## Effective hole mass, band gap and formation energy: values for crystals that contain lutetium

Listed here are 11 crystals that contain lutetium with their effective hole mass, band gap and formation energy. The values were calculated with r2SCAN, using VASP. Whether every one of these crystals can actually be made is not shown by such calculations. Some are known only on paper.

```
crystal	structure	hole mass (mₑ)	band gap (eV)	formation energy (eV/atom)
LuScTa2O8	Cm	7.183	4.15	-3.47
La2LuAlO6	P-6m2	2.173	3.84	-3.59
LuAlGa2O6	R3	2.037	3.89	-2.79
LaLuTaNbO8	P2	1.996	3.98	-3.50
Lu4Cu4Se7S	Imm2	1.269	1.51	-1.19
LuAlGa2S6	R3	0.953	1.58	-1.16
LuAlGa2Se6	R3	0.795	0.77	-0.95
LaLu4Sc3S12	Pm	0.596	2.05	-2.21
CsLuS2	R-3m	0.543	2.43	-2.09
LuAgSeS	I4_1md	0.525	1.23	-1.41
LuMgNO	P4/mmm	0.304	1.32	-2.42
```

In this table the largest effective hole mass belongs to LuScTa2O8 (7.183 mₑ) and the smallest to LuMgNO (0.304 mₑ). A larger effective hole mass generally goes with a larger band gap in this table, with some exceptions. Compared with CsLuS2, Lu4Cu4Se7S has the larger effective hole mass (1.269 mₑ against 0.543 mₑ) and yet the smaller band gap (1.51 eV against 2.43 eV). Descending a group in one element gives the series LuAlGa2O6 2.037 mₑ, LuAlGa2S6 0.953 mₑ, LuAlGa2Se6 0.795 mₑ, and the effective hole mass falls at every step. A mean effective hole mass of 2.739 mₑ is found for the 5 crystals that contain oxygen, and one of 0.780 mₑ for the remainder.